Results for crystals that contain silicon: elastic constant C11 and volume per atom

The table lists the elastic constant C11 and volume per atom of 18 crystals that contain silicon, calculated with PET-OMAD-S in UPET.

| crystal | structure | C11 (GPa) | volume per atom (Å³) |
|---|---|---|---|
| Pt6SiGeSn | P-6 | 248 | 15.6 |
| Re2Si | I4/mmm | 451 | 13.4 |
| SnSiO4 | I4_1/a | 395 | 9.8 |
| Cu2HgSiSe4 | I-42m | 88 | 22.0 |
| SiSe2 | P4_12_12 | 52 | 25.2 |
| LaCo2Si2 | I4/mmm | 239 | 15.5 |
| VW3Si7Ge | I4mm | 429 | 13.4 |
| YCo2Si2 | I4/mmm | 260 | 14.2 |
| Si3GeSnC3 | R3m | 234 | 13.9 |
| Si3Ge3SnC | P3m1 | 154 | 19.8 |
| Si7Ge | P-4m2 | 158 | 20.3 |
| Li6WSiSe8 | P-42m | 21 | 29.3 |
| W3MoSi5Ge3 | P4mm | 364 | 13.9 |
| HfNiSi | half-Heusler | 277 | 15.7 |
| LuRu2Si2 | I4/mmm | 254 | 15.9 |
| ZnCuAgSiS4 | I-4 | 102 | 18.8 |
| NbVSi | P3m1 | 197 | 15.6 |
| MoSi3C4 | P3m1 | 383 | 10.9 |

The volume per atom mostly fell as the elastic constant C11 rose across the table. Against this, HfNiSi had a higher elastic constant C11 than Si3GeSnC3 (277 GPa and 234 GPa), while its volume per atom was larger (15.7 Å³ and 13.9 Å³). Re2Si had the highest elastic constant C11, at 451 GPa, and Li6WSiSe8 the lowest, at 21 GPa.